Volume per atom and density of crystals of the CsCl type

We calculated the volume per atom and density of 10 crystals of the CsCl type at the PBEsol level with VASP 6.6.1. The values are listed in the table below. The mean atomic mass is fixed by the chemical formula and is therefore not a result of the calculations.

```
crystal  volume per atom (Å³)  density (g/cm³)  mean atomic mass (u)
LiF                      7.99             2.69                 12.97
ClO                     11.75             3.63                 25.72
LiV                     12.64             3.80                 28.94
ZnS                     15.43             5.24                 48.72
KBr                     30.45             3.25                 59.50
CaSe                    23.33             4.24                 59.52
BBi                     18.39             9.92                109.89
MgAu                    17.26            10.64                110.64
SiPb                    22.93             8.52                117.64
TlI                     35.43             7.76                165.64
```

As a rule, though not in every case, the volume per atom is larger for crystals whose mean atomic mass is higher. A comparison of MgAu and KBr runs against this tendency. MgAu has the higher mean atomic mass of the two (110.64 u against 59.50 u), while its volume per atom (17.26 Å³) is smaller than that of KBr (30.45 Å³). Across the table, the volume per atom is largest for TlI (35.43 Å³) and smallest for LiF (7.99 Å³).